Calculated densities of states near the Fermi level for crystals of space group P4/mmm

The table lists densities of states near the Fermi level for 14 crystals of space group P4/mmm, calculated with r2SCAN in VASP. Before these calculations, each structure was relaxed with PBE. Mean atomic masses follow from the formulas, not from the calculations.

| crystal | DOS within 0.2 eV of the Fermi level (states/eV per atom) | mean atomic mass (u) |
|---|---|---|
| Ba2VSiO6 | 0.23 | 44.97 |
| Ba2GaAuO4 | 0.14 | 75.67 |
| HfGeN2 | 0.32 | 69.78 |
| ZrHfN2 | 0.31 | 74.43 |
| La2TiFeO6 | 0.24 | 47.75 |
| Mn2CoPd | 0.34 | 68.81 |
| Ba2TiRuO6 | 0.14 | 51.96 |
| ZrTiC2 | 0.13 | 40.78 |
| RbScRu2O6 | 0.52 | 42.86 |
| Ba2TiNbO6 | 0.22 | 51.14 |
| Zn4P2S | 0.26 | 50.79 |
| LaTiSeO2 | 0.38 | 59.55 |
| AlGa3 | 0.36 | 59.04 |
| LiHf2GaO6 | 0.48 | 52.96 |

No clear link between density of states near the Fermi level and mean atomic mass appears in these data. The density of states near the Fermi level ranges from 0.13 states/eV per atom for ZrTiC2 to 0.52 states/eV per atom for RbScRu2O6. For the 4 crystals that contain barium, the density of states near the Fermi level averages 0.18 states/eV per atom. The remaining crystals average 0.33 states/eV per atom.